### Calculated ionisation energy and minimum direct gap of films that contain phosphorus

Using HSE06 in VASP, we calculated the ionisation energy and minimum direct gap of 14 films that contain phosphorus, and the results are collected in the table below. The structures used here come from an earlier relaxation with PBE, a different method from the one used for the values.

| crystal | crystal structure | film | ionisation energy (eV) | minimum direct gap (eV) |
|---|---|---|---|---|
| Al5As2P3(11-20) | R3m | 5.9 Å | 5.94 | 1.037 |
| In3AsP2(100) | I-4m2 | 8.5 Å | 5.49 | 1.695 |
| AlIn4As2P3(11-20) | R3m | 4.2 Å | 5.82 | 2.561 |
| AlIn2AsP2(100) | Imm2 | 8.3 Å | 5.78 | 2.217 |
| K4ZnP2(11-20) | R-3m | 5.7 Å | 2.33 | 0.975 |
| Al2GaAs2P(010) | Imm2 | 12.0 Å | 5.73 | 2.344 |
| GaInP2(11-20) | P3m1 | 4.0 Å | 6.13 | 2.728 |
| GaP(110) | zinc blende | 5.8 Å | 5.85 | 1.594 |
| AlInP2(11-20) | R3m | 8.1 Å | 5.96 | 2.517 |
| K4BeAsP(11-20) | R3m | 5.7 Å | 2.21 | 0.929 |
| Ga3As2P(010) | Imm2 | 12.0 Å | 5.43 | 1.980 |
| Al4GaP5(11-20) | R3m | 7.8 Å | 6.17 | 2.340 |
| InBPN(11-20) | R3m | 8.5 Å | 5.22 | 0.908 |
| Na2InCuP2(001) | P-4m2 | 14.2 Å | 2.56 | 0.805 |

No crystal in the table has a minimum direct gap above that of GaInP2(11-20), which comes to 2.728 eV, and none falls below that of Na2InCuP2(001), at 0.805 eV. A larger minimum direct gap tends to go with a higher ionisation energy in this table. The comparison of Al2GaAs2P(010) with Al5As2P3(11-20) goes against the trend. With 2.344 eV to 1.037 eV, Al2GaAs2P(010) has the larger minimum direct gap, but with 5.73 eV to 5.94 eV, its ionisation energy is the lower of the two. A further exception comes from AlIn4As2P3(11-20) and Al4GaP5(11-20). The minimum direct gap of AlIn4As2P3(11-20) is larger, 2.561 eV compared with 2.340 eV, but its ionisation energy of 5.82 eV is lower than the 6.17 eV found for Al4GaP5(11-20). A mean minimum direct gap of 2.169 eV for the 6 crystals that contain aluminium compares with 1.452 eV for all the others.